The table lists band gaps for 15 crystals of space group R3m, calculated with WC in GPAW. Geometries come from an earlier relaxation with r2SCAN. The mean atomic mass follows directly from the formula and is not a calculated value.

| crystal | band gap (eV) | mean atomic mass (u) |
|---|---|---|
| Ba3AsPO8 | 4.4 | 49.7 |
| ScH3C3O6 | 3.5 | 13.8 |
| HfSiSn2O8 | 2.8 | 47.7 |
| SiGeSn2O8 | 2.3 | 38.8 |
| ZrTiSn2O6 | 2.0 | 47.3 |
| Cs2ZrI3Br3 | 1.9 | 108.6 |
| Ti3ZnCdO8 | 1.8 | 34.6 |
| MgAlIn3CdS8 | 1.6 | 54.6 |
| Zn2SeS | 1.4 | 60.4 |
| ZnPbS2 | 0.8 | 84.2 |
| GeSnTeSe | 0.3 | 99.5 |
| InAlSb2 | 0.3 | 96.3 |
| HgZnTe2 | 0.0 | 130.3 |
| TiTaSiC | 0.0 | 67.2 |
| AlInBi2 | 0.0 | 139.9 |

As a rule, though not without exceptions, a crystal with a higher mean atomic mass has a smaller band gap. The comparison between Ba3AsPO8 and Ti3ZnCdO8 breaks the pattern. The mean atomic mass is 49.7 u for Ba3AsPO8 and 34.6 u for Ti3ZnCdO8, but the band gap of Ba3AsPO8, 4.4 eV, is larger than the 1.8 eV found for Ti3ZnCdO8. The 6 crystals that contain oxygen have a mean band gap of 2.8 eV. The others average 0.7 eV. Band gaps from WC are usually smaller than measured ones.